The table lists the band gap, lattice parameter a and density of 6 crystals with the half-Heusler structure that contain carbon, calculated with r2SCAN in VASP.

| crystal | band gap (eV) | a (Å) | density (g/cm³) |
|---|---|---|---|
| LiTlC | 0.00 | 5.55 | 8.67 |
| LiAlC | 1.17 | 4.90 | 2.60 |
| LiInC | 0.35 | 5.38 | 5.72 |
| LiGaC | 1.28 | 4.95 | 4.86 |
| GaCuC | 0.00 | 5.10 | 7.28 |
| GaAgC | 0.00 | 5.50 | 7.58 |

The highest density in the table belongs to LiTlC (8.67 g/cm³), the lowest to LiAlC (2.60 g/cm³). As a rule, a higher density goes with a larger lattice parameter a, though not in every case.

GaCuC goes against this: its density is higher than that of LiInC (7.28 g/cm³ against 5.72 g/cm³), yet its lattice parameter a is smaller (5.10 Å against 5.38 Å). The series LiAlC 2.60 g/cm³, LiGaC 4.86 g/cm³, LiInC 5.72 g/cm³, LiTlC 8.67 g/cm³ changes one element down a group, and each step gives a rise in density.